The table below lists the defect formation energy and maximum shift of a host atom of 15 lithium interstitials, calculated with SevenNet-0+D3(BJ) in SevenNet 0.13.0.

```
crystal    crystal structure                                                                      defect  defect formation energy (eV)  max. shift of a host atom (Å)
BAs              zinc blende                                           Li interstitial, cell of 55 atoms                         -0.15                          0.078
NaF                rock salt                                           Li interstitial, cell of 33 atoms                         -0.48                          0.333
InAs             zinc blende                                           Li interstitial, cell of 33 atoms                         -0.78                          0.070
HfSi4GeN8                I-4                                           Li interstitial, cell of 29 atoms                          0.60                          0.237
HfS2               CdI2 type                                           Li interstitial, cell of 28 atoms                         -2.22                          0.181
Si3N4                  I-43d                                           Li interstitial, cell of 29 atoms                          1.92                          0.194
AlGa2InO6                 Cm                                           Li interstitial, cell of 31 atoms                         -0.80                          0.410
SbSI                    Pnma                                           Li interstitial, cell of 25 atoms                         -1.70                          0.232
Hf3N4                  I-43d                                           Li interstitial, cell of 29 atoms                          2.62                          0.229
Sb2SeSI2              Pmn2_1                                           Li interstitial, cell of 25 atoms                         -1.80                          0.185
Na6ICl5                 Cmmm                                           Li interstitial, cell of 25 atoms                         -0.66                          0.398
ZnSe             zinc blende                                           Li interstitial, cell of 33 atoms                         -0.92                          0.074
Zn5CdO6                 P3m1                                           Li interstitial, cell of 37 atoms                         -1.49                          0.171
SiGe                      Cm  Li interstitial, −2% biaxial strain in the (11-20) plane, cell of 33 atoms                         -0.28                          0.064
Si3Ge3N8                  P3                                           Li interstitial, cell of 29 atoms                         -1.66                          0.139
```

There is no evident trend linking defect formation energy to maximum shift of a host atom in the data below. At the top of the maximum shift of a host atom range sits the Li interstitial in AlGa2InO6 with 0.410 Å. At the bottom is the Li interstitial in SiGe with 0.064 Å.

The defects are neutral, and their energies are for atoms exchanged with the pure elements.